Below are 7 crystals with the half-Heusler structure. We calculated their band gap, lattice parameter a and density with r2SCAN+D3(BJ), using GPAW. The mean atomic mass is taken from the formula. It is not a result of the calculations.

| crystal | band gap (eV) | a (Å) | density (g/cm³) | mean atomic mass (u) |
|---|---|---|---|---|
| CaAuSb | 0.000 | 6.732 | 7.812 | 119.60 |
| CaAuBi | 0.000 | 6.870 | 9.137 | 148.68 |
| LiCdN | 0.000 | 5.297 | 5.959 | 44.45 |
| LiZnN | 1.137 | 4.842 | 5.051 | 28.78 |
| LiZnAs | 1.340 | 5.861 | 4.857 | 49.08 |
| LiZnP | 1.549 | 5.661 | 3.783 | 34.43 |
| LiMgN | 3.047 | 4.941 | 2.492 | 15.08 |

Crystals with a higher mean atomic mass tend to have a larger lattice parameter a as well. The trend is not strict. For LiCdN the mean atomic mass is 44.45 u, for LiZnP it is 34.43 u. So LiCdN has the higher mean atomic mass. But the lattice parameter a of LiCdN (5.297 Å) is smaller than that of LiZnP (5.661 Å). In the series LiZnN 4.842 Å, LiZnP 5.661 Å, LiZnAs 5.861 Å, one element is replaced by the next one down its group. Each time, the lattice parameter a increases. Split the table into two groups. The 3 crystals that contain nitrogen have a mean lattice parameter a of 5.027 Å. The rest have a mean of 6.281 Å.